Here are 9 crystals that contain lead with their elastic constant C12, elastic constant C44 and volume per atom. Every value comes from a PET-OMAD-S calculation run in UPET.

| crystal | structure | C12 (GPa) | C44 (GPa) | volume per atom (Å³) |
|---|---|---|---|---|
| SnPb3 | P3m1 | 25.47 | 9 | 39.665 |
| Ge4PbTe2Se3 | R3m | 22.38 | 9 | 24.738 |
| SiSnPb2P4 | I-4 | 60.42 | 11 | 24.448 |
| CdPbSbP | R3m | 47.56 | 12 | 31.427 |
| Li4CdPdPb2 | R3m | 33.88 | 14 | 18.234 |
| BaWMoPbO8 | I-4 | 63.90 | 23 | 15.634 |
| Ta6SnPb | Pm-3 | 108.59 | 33 | 18.381 |
| Li2MgPb | Heusler | 27.14 | 35 | 19.100 |
| Si5PbN8 | F-43m | 207.12 | 245 | 9.343 |

No crystal in the table exceeds the volume per atom of SnPb3, at 39.665 Å³, and none falls below that of Si5PbN8, at 9.343 Å³. A larger volume per atom mostly comes with a lower elastic constant C44. The trend does not hold for Li2MgPb and Li4CdPdPb2. With 19.100 Å³ against 18.234 Å³, Li2MgPb is the one whose volume per atom is larger, but its elastic constant C44 is higher (35 GPa against 14 GPa).